Computed with PBEsol (unnamed code): lattice parameter a and density for 10 crystals of the CsCl type that contain molybdenum.

```
crystal	a (Å)	density (g/cm³)
ZrMo	3.30	8.655
HfMo	3.28	12.901
MgMo	3.21	6.047
TaMo	3.19	14.101
NbMo	3.19	9.618
AgMo	3.18	10.563
WMo	3.14	14.993
TiMo	3.13	7.810
VMo	3.04	8.714
NiMo	2.96	9.923
```

There is no clear relation between the density and the lattice parameter a in this table. The highest density belongs to WMo (14.993 g/cm³) and the lowest to MgMo (6.047 g/cm³).